This table lists the mean nearest-neighbour distance, density and band gap of 8 crystals that contain tin. All values were calculated with PBE in ABINIT. Measured band gaps are usually larger than those calculated with PBE.

| crystal | structure | mean nearest-neighbour distance (Å) | density (g/cm³) | band gap (eV) |
|---|---|---|---|---|
| Si3Sn | P-4m2 | 2.45 | 3.526 | 0.219 |
| Si2Sn | Imm2 | 2.45 | 3.849 | 0.270 |
| Si3SnC4 | P3m1 | 1.92 | 4.377 | 1.118 |
| SrSnB2O6 | R-3 | 1.57 | 4.387 | 3.602 |
| SiSn7 | P3m1 | 2.78 | 5.163 | 0.000 |
| SiSn | CsCl type | 3.04 | 5.636 | 0.000 |
| ZrSnC2 | P-4m2 | 2.21 | 5.820 | 0.342 |
| PtSn | NiAs type | 2.77 | 12.440 | 0.000 |

Across the table, a larger mean nearest-neighbour distance tends to go with a smaller band gap.